# Films that contain scandium: electron affinity, ionisation energy and minimum direct gap

For 9 films that contain scandium, the table gives the electron affinity, ionisation energy and minimum direct gap that LDA calculations in VASP yield. PBEsol provides the relaxed crystal structures that these calculations start from.

```
crystal,crystal structure,film,electron affinity (eV),ionisation energy (eV),minimum direct gap (eV)
ScGaHgO4(11-20),R3m,8.3 Å,4.9,6.451,1.612
ScAuO2(10-10),P6_3/mmc,13.9 Å,3.6,5.460,2.007
ScBSe3(100),I-4m2,3.6 Å,4.9,5.299,0.418
NaScO2(11-20),R-3m,9.4 Å,1.8,4.889,3.127
ScGaN2(11-20),P3m1,5.0 Å,3.2,4.755,1.596
ScAlN2(11-20),P3m1,6.7 Å,2.5,4.709,2.250
Sc2Al3InN6(10-10),P31m,14.8 Å,2.5,4.579,2.115
Sc2Al3GaN6(10-10),–,"9 Å, Sc at the surface",2.0,4.137,2.130
YSc3InN5(110),I4mm,6.9 Å,3.0,3.848,0.806
```

The electron affinity and the minimum direct gap tend to move in opposite directions: a larger electron affinity usually comes with a smaller minimum direct gap. ScGaHgO4(11-20) runs against this tendency: its electron affinity is larger than that of YSc3InN5(110) (4.9 eV against 3.0 eV), yet its minimum direct gap is larger (1.612 eV against 0.806 eV).